Calculations with PET-OMAD-S, carried out in UPET, provide the mean nearest-neighbour distance and surface energy of the 9 films that contain oxygen listed below.

| crystal | crystal structure | film | mean nearest-neighbour distance (Å) | surface energy (J/m²) |
|---|---|---|---|---|
| HfO2(001) | Pbca | 15.3 Å | 2.041 | 1.725 |
| LiNbO3(11-20) | R3c | 7.7 Å | 1.878 | 1.208 |
| ZnGeO3(11-20) | R3c | 7.5 Å | 1.841 | 1.164 |
| Ba2LiOsO6(110) | Fm-3m | 5.7 Å | 2.023 | 0.685 |
| Ba2PbO4(001) | I4/mmm | 19.9 Å | 2.290 | 0.595 |
| SiO2(100) | C222_1 | 4.3 Å | 1.633 | 0.551 |
| LaCuTeO(100) | P4/nmm | 8.4 Å | 2.428 | 0.499 |
| MoPbO4(001) | I4_1/a | 12.3 Å | 1.898 | 0.256 |
| WPbO4(001) | I4_1/a | 6.1 Å | 1.910 | 0.248 |

From these data, no systematic connection between mean nearest-neighbour distance and surface energy can be identified.